Computed volume per atom and density of selected crystals that contain lead

The volume per atom and density in this table were calculated for 6 crystals that contain lead with RPBE+D3. The calculations were run in GPAW. The mean atomic mass is not a result of the calculations but follows directly from the formula.

| crystal | volume per atom (Å³) | mean atomic mass (u) | density (g/cm³) |
|---|---|---|---|
| SiPbP2 (P3m1) | 26.568 | 74.3 | 4.6 |
| GePbP2 (P3m1) | 28.191 | 85.4 | 5.0 |
| SnPbP2 (P3m1) | 31.909 | 97.0 | 5.0 |
| SnPbAsP (R3m) | 33.766 | 108.0 | 5.3 |
| SnPbSbP (R3m) | 37.410 | 119.7 | 5.3 |
| SnPbBiP (R3m) | 38.809 | 141.5 | 6.1 |

Crystals with a higher density mostly also have a higher mean atomic mass. To obtain the density, divide the mean atomic mass (in u) by the volume per atom (in Å³) and multiply by 1.6605. The result is in g/cm³.